For this exercise we took 10 crystals that contain potassium and calculated their minimum direct gaps with PBEsol, using Quantum ESPRESSO 7.5. The results are in the table. The structures used here came from an earlier relaxation with PBE. We did not calculate the mean atomic mass. It came straight from the formula of each crystal. It is worth keeping in mind that these calculations said nothing about whether every crystal here can be made. Some are known only on paper.

```
crystal,structure,minimum direct gap (eV),mean atomic mass (u)
KLaZr2O6,Amm2,3.54,45.64
K2PtC2,P-3m1,0.92,59.46
KF,rock salt,5.87,29.05
K2SnTe3,Cmce,0.92,96.62
KLiTa2O6,Amm2,2.78,50.39
KFeTe2,C2/c,0.39,87.54
KNa2SbCl6,P4/m,1.22,41.95
KIO3,R3m,2.51,42.80
KNa2SbBr6,P4/m,0.86,68.63
KNa2SbI6,P4/m,0.47,96.82
```

Next we compared the mean atomic mass with the minimum direct gap. Crystals with a higher mean atomic mass mostly had a smaller minimum direct gap, though not in every case. The trend breaks for KLaZr2O6 and KNa2SbCl6. Although the mean atomic mass of KLaZr2O6 is higher (45.64 u, compared with 41.95 u for KNa2SbCl6), the minimum direct gap of KLaZr2O6 is larger (3.54 eV, compared with 1.22 eV). We split the table into two groups. The 3 crystals that contain sodium had a mean minimum direct gap of 0.85 eV, and the rest had a mean of 2.42 eV. In the series KNa2SbCl6 1.22 eV, KNa2SbBr6 0.86 eV, KNa2SbI6 0.47 eV, only one element changed, each time to the next one down the same group. Each step lowered the minimum direct gap. The largest minimum direct gap in the table belonged to KF, with 5.87 eV, and the smallest to KFeTe2, with 0.39 eV.